Below are 12 crystals that contain indium. Their volume per atom, density and formation energy come from calculations with PET-MAD-S 1.6 in UPET. The mean atomic mass is not a calculated result. It follows from the formula.

| crystal | volume per atom (Å³) | density (g/cm³) | formation energy (eV/atom) | mean atomic mass (u) |
|---|---|---|---|---|
| InH2F (P4/mmm) | 15.030 | 3.75 | −0.730 | 34.0 |
| Y2Sc3InN6 (Pm) | 14.857 | 4.76 | −1.667 | 42.6 |
| Al8GaInAs10 (Cm) | 23.411 | 4.08 | −0.570 | 57.5 |
| CuInS2 (P-4m2) | 21.204 | 4.75 | −0.661 | 60.6 |
| Cs2InCuCl6 (Fm-3m) | 26.694 | 4.09 | −1.643 | 65.7 |
| NaInBr4 (R-3m) | 28.868 | 4.39 | −1.184 | 76.2 |
| Ga4In2Sb3N3 (Cm) | 20.130 | 6.30 | 0.020 | 76.3 |
| GaIn5SbP5 (Pmm2) | 26.094 | 4.88 | −0.332 | 76.7 |
| In4Se5S (P1) | 28.830 | 5.10 | −0.699 | 88.6 |
| In3Pd2 (P-3m1) | 19.930 | 9.29 | −0.561 | 111.5 |
| InSb2 (P6/mmm) | 27.404 | 7.24 | 0.163 | 119.4 |
| InAuSn2 (P4/mmm) | 23.552 | 9.68 | 0.116 | 137.3 |

The formation energy is highest for InSb2, at 0.163 eV/atom. It is lowest for Y2Sc3InN6, at −1.667 eV/atom. The mean atomic mass and the formation energy tend to rise together. A crystal with a higher mean atomic mass usually has a higher formation energy too.

An exception is NaInBr4. Its mean atomic mass is higher than that of Al8GaInAs10, at 76.2 u against 57.5 u. Its formation energy is lower, though, at −1.184 eV/atom against −0.570 eV/atom. Compare NaInBr4 and GaIn5SbP5. Their mean atomic mass is nearly equal, at 76.2 u and 76.7 u. Their formation energy differs clearly, at −1.184 eV/atom and −0.332 eV/atom. 3 crystals in the table contain antimony. Their mean formation energy is −0.050 eV/atom. The other crystals have a mean formation energy of −0.844 eV/atom.